## Calculated band gaps for crystals that contain indium

The band gaps of 16 crystals that contain indium are tabulated below. I obtained them from calculations with G0W0@PBEsol, carried out in VASP. Before these calculations, all structures had been relaxed with PBEsol. Unlike the calculated columns, the mean atomic mass needs nothing beyond the formula.

```
crystal            mean atomic mass (u)  band gap (eV)
ScGa2InO6 (R3)                       40            4.4
AlIn3O6 (R3)                         47            3.2
AlIn2SbP2 (Imm2)                     73            0.9
InGaZnO4 (R3m)                       45            2.9
ScAl2InO6 (R3)                       31            5.3
InAlN2 (Pmn2_1)                      42            2.0
GaInAsP (Pmm2)                       73            0.9
Al2GaInN4 (P-42m)                    37            3.1
Al2InP3 (I-4m2)                      44            2.2
AlInO3 (R-3c)                        38            3.7
AlInSbP (Pmm2)                       74            0.8
GaInN2 (R-3m)                        53            1.2
Al2InSb3 (I-4m2)                     89            1.4
Al2In2SbAsP2 (Pm)                    68            1.0
In2S3 (R-3c)                         65            1.1
YAl2InO6 (R32)                       35            4.0
```

ScAl2InO6 has the largest band gap in the table, at 5.3 eV, and AlInSbP the smallest band gap, at 0.8 eV. I see a tendency for the mean atomic mass to run against the band gap: where the band gap is larger, the mean atomic mass is mostly lower. I find that AlIn3O6 and InAlN2 break the tendency. AlIn3O6 has the larger band gap (3.2 eV to 2.0 eV), while its mean atomic mass, 47 u, is higher than that of InAlN2, 42 u. I split the table into the 6 crystals that contain oxygen and the remainder. The mean band gap is 3.9 eV in the first group and 1.5 eV in the second.